### Band gap, lattice parameter a and formation energy of crystals of space group I-42m that contain phosphorus

Below are the calculated band gap, lattice parameter a and formation energy of 6 crystals of space group I-42m that contain phosphorus. The calculations used PBEsol as implemented in ABINIT 10.8.3.

```
crystal,band gap (eV),a (Å),formation energy (eV/atom)
KAg2PS4,1.147,6.5085,-0.498
Ga4Bi2SbP,0.000,6.0343,-0.057
Ga3SbP4,0.000,5.6368,-0.079
Ga3InP4,1.305,5.5525,-0.346
AlGa2InP4,1.431,5.5499,-0.387
AlGa3P4,1.477,5.4513,-0.447
```

As a rule, though not without exceptions, the lattice parameter a is smaller for crystals whose band gap is larger. The comparison of KAg2PS4 with Ga3SbP4 runs against the tendency: the band gap of KAg2PS4 is larger (1.147 eV against 0.000 eV), whereas its lattice parameter a is larger (6.5085 Å against 5.6368 Å). The lattice parameter a ranges from 5.4513 Å for AlGa3P4 to 6.5085 Å for KAg2PS4.